Calculated volume per atom and density of crystals of space group I4mm

Table 1 lists the volume per atom and density of 11 crystals of space group I4mm, calculated at the CHGNet 0.3.0 level with the chgnet package. Only the mean atomic mass is derived from the formula, not from the calculations.

| crystal | mean atomic mass (u) | volume per atom (Å³) | density (g/cm³) |
|---|---|---|---|
| NbMoO5 | 38 | 19.076 | 3.3 |
| KLaCrO4 | 42 | 13.857 | 5.0 |
| TiWO5 | 45 | 17.731 | 4.2 |
| TaVO5 | 45 | 17.550 | 4.2 |
| W3MoO12 | 52 | 14.490 | 6.0 |
| Sr3ZrHfO7 | 54 | 15.225 | 5.9 |
| TiTaNbC3 | 60 | 11.020 | 9.0 |
| HfWO5 | 63 | 19.502 | 5.4 |
| TbRhSi3 | 69 | 17.073 | 6.7 |
| Ni3IrSi2Ge2 | 71 | 13.143 | 9.0 |
| HfMoPb3O7 | 84 | 15.129 | 9.2 |

Crystals with a larger volume per atom tend to have a lower density. Exceptions do occur. TbRhSi3 has a larger volume per atom than KLaCrO4 (17.073 Å³ against 13.857 Å³), yet its density is higher (6.7 g/cm³ against 5.0 g/cm³). Despite occupying more volume per atom, TbRhSi3 exceeds KLaCrO4 in density. Its atoms weigh 69 u on average, compared with 42 u for KLaCrO4, and since density is mean atomic mass over volume per atom, this larger mass decides the comparison. In HfWO5 and TaVO5 we find one more exception: HfWO5 has the larger volume per atom (19.502 Å³ vs. 17.550 Å³), while its density is higher (5.4 g/cm³ vs. 4.2 g/cm³). The higher density of HfWO5 compared with TaVO5, despite its larger volume per atom, follows from its mean atomic mass of 63 u against 45 u. As density equals mean atomic mass over volume per atom, the heavier atoms account for the difference. Whether each of these crystals can actually be made is not established by such calculations. Some are known only on paper.